Here are 9 crystals of space group P1 that contain silicon with their volume per atom and density. The values were calculated with PBE, using VASP. The mean atomic mass is not a result of the calculations. It follows directly from the formula.

```
crystal      volume per atom (Å³)  mean atomic mass (u)  density (g/cm³)
Ca9Mg2Si5                    27.5                  34.4              2.1
Si3Bi2TeSe2                  26.3                  98.5              6.2
Si5Ge7                       22.2                  54.1              4.0
SiF                          21.0                  23.5              1.9
HfSi2O6                      16.0                  36.7              3.8
Si3N                         14.4                  24.6              2.8
Si2N                         13.1                  23.4              3.0
GaCu6Si                      12.6                  59.9              7.9
Zn2Ga3Si3N8                  11.2                  33.5              5.0
```

As a rough guide, the crystals whose density is higher are mostly also the ones whose mean atomic mass is higher. An example that does not fit is Si2N, whose density of 3.0 g/cm³ is higher than the 2.1 g/cm³ of Ca9Mg2Si5, while its mean atomic mass, at 23.4 u, is lower than the 34.4 u of Ca9Mg2Si5. Ca9Mg2Si5 has the heavier atoms, yet it is the less dense of the two. That is because its volume per atom is larger: 27.5 Å³ for Ca9Mg2Si5 compared with 13.1 Å³ for Si2N. Since density is mean atomic mass divided by volume per atom, this is enough to account for it. Of the crystals in the table, GaCu6Si has the highest density (7.9 g/cm³) and SiF the lowest density (1.9 g/cm³).